### Lattice parameter a and band gap across crystals of space group R-3m that contain carbon

Values for lattice parameter a and band gap of 7 crystals of space group R-3m that contain carbon come from optB88-vdW calculations run in SIESTA. Mean atomic masses are from the formulas, not from the runs.

```json
[
  {"crystal": "Zr2Hf2PC3", "a (Å)": 3.391, "band gap (eV)": 0.0, "mean atomic mass (u)": 75.8},
  {"crystal": "Zr2Hf2C3N", "a (Å)": 3.299, "band gap (eV)": 0.0, "mean atomic mass (u)": 73.7},
  {"crystal": "Zr2Hf2AsC3", "a (Å)": 3.401, "band gap (eV)": 0.0, "mean atomic mass (u)": 81.3},
  {"crystal": "C", "a (Å)": 2.501, "band gap (eV)": 0.0, "mean atomic mass (u)": 12.0},
  {"crystal": "SnCN2", "a (Å)": 3.907, "band gap (eV)": 0.6, "mean atomic mass (u)": 39.7},
  {"crystal": "CdCN2", "a (Å)": 3.575, "band gap (eV)": 2.2, "mean atomic mass (u)": 38.1},
  {"crystal": "SrCN2", "a (Å)": 3.979, "band gap (eV)": 3.2, "mean atomic mass (u)": 31.9}
]
```

Where the lattice parameter a is larger, the band gap is mostly larger as well. An exception: SnCN2 has a larger lattice parameter a than CdCN2 (3.907 Å, 3.575 Å), and still its band gap is smaller (0.6 eV, 2.2 eV).

Keep in mind that this type of calculation doesn't establish that every crystal listed can be made. Some are hypothetical.